Using FLEUR with revPBE, Fermi velocity and density of states near the Fermi level were computed for 10 crystals of space group P4/mmm, and these values make up the table below. Before these calculations, all structures were relaxed with a different method, PBEsol. Only the mean atomic mass was obtained without calculation, simply from the formula.

```
crystal,mean Fermi velocity (×10⁵ m/s),DOS within 0.2 eV of the Fermi level (states/eV per atom),mean atomic mass (u)
PdRh,3.547,1.8,105
FePd,4.808,0.6,81
FeNi,4.761,0.6,57
In2SbP,7.313,0.6,96
NiRuGe2,4.286,0.5,76
MnPd,5.925,0.4,81
Al2RhRu,5.836,0.4,64
Al2NiRu,5.329,0.3,53
InAg,12.034,0.3,111
ZrHfN2,10.380,0.3,74
```

As a rule, though not without exceptions, a higher density of states near the Fermi level goes with a lower Fermi velocity in this table. In2SbP runs against this trend. Its density of states near the Fermi level is higher than that of Al2NiRu (0.6 states/eV per atom against 0.3 states/eV per atom), yet its Fermi velocity is higher (7.313 ×10⁵ m/s against 5.329 ×10⁵ m/s).